# Point defects in crystals that contain mercury, substitution energy and maximum gap near the Fermi level

The table below lists substitution energy and maximum gap near the Fermi level for 6 point defects in crystals that contain mercury, all calculated with PBEsol in Quantum ESPRESSO 7.5.

\begin{tabular}{lrrrr}
\hline
crystal & crystal structure & defect & substitution energy (eV) & max. gap near the Fermi level (eV) \\
\hline
CdHgS2 & P3m1 & Cl-doped, cell of 36 atoms & -0.163 & 0.21 \\
ZnHgS2 & P3m1 & In-doped, cell of 32 atoms & -0.432 & 0.23 \\
Cu10Hg2Sb4S13 & I-42m & Zn-doped, cell of 29 atoms & -0.574 & 0.31 \\
Zn2BeHgTe4 & Pmm2 & Br-doped, cell of 32 atoms & 0.429 & 0.53 \\
Mg2Zn3HgS6 & P3m1 & Li-doped, cell of 36 atoms & 0.225 & 1.29 \\
Hg6Si2O7 & C2/m & Ge-doped, cell of 30 atoms & 3.544 & 1.35 \\
\hline
\end{tabular}

Ge-doped Hg6Si2O7 comes out with the largest maximum gap near the Fermi level, 1.35 eV. The smallest maximum gap near the Fermi level belongs to Cl-doped CdHgS2, at 0.21 eV. In most cases the crystal with the larger maximum gap near the Fermi level also has the higher substitution energy. Compare Zn-doped Cu10Hg2Sb4S13 with Cl-doped CdHgS2: maximum gap near the Fermi level is 0.31 eV and 0.21 eV, substitution energy is −0.574 eV and −0.163 eV. So Zn-doped Cu10Hg2Sb4S13 has the larger maximum gap near the Fermi level but the lower substitution energy. The defect energies listed are for neutral defects, with the pure elements as the source and sink of atoms.